For 9 crystals that contain zinc, the shear modulus and longitudinal speed of sound were calculated with PET-OMAD-S using UPET. The results are collected in the following table. Unlike the other columns, the mean atomic mass is derived from the formula alone and was not calculated.

```
crystal           shear modulus (GPa)  mean atomic mass (u)  longitudinal speed of sound (km/s)
ZnPd (P4/mmm)                      58                 85.90                               4.710
ZnBeSe2 (P-4m2)                    38                 58.08                               4.921
Y3Zn2Ag (P-3m1)                    28                 84.22                               3.993
NaZnP (P4/nmm)                     27                 39.78                               4.776
Zn2CdS3 (P3m1)                     27                 56.56                               4.826
Ta2Zn3CdN6 (C2)                    26                 62.87                               3.855
ZnCd4Se3S2 (Cm)                    18                 81.61                               3.882
ZnHg3Te4 (P-4m2)                   14                147.19                               2.873
Li7Zn (P-6m2)                      10                 14.25                               4.773
```

Crystals with a higher mean atomic mass tend to have a lower longitudinal speed of sound, although the relation is not strict. The tendency does not hold for ZnPd and Ta2Zn3CdN6: with 85.90 u the mean atomic mass of ZnPd is higher than the 62.87 u of Ta2Zn3CdN6, while the longitudinal speed of sound of ZnPd, 4.710 km/s, is higher than that of Ta2Zn3CdN6, 3.855 km/s. The highest longitudinal speed of sound in the table belongs to ZnBeSe2 (4.921 km/s), the lowest to ZnHg3Te4 (2.873 km/s).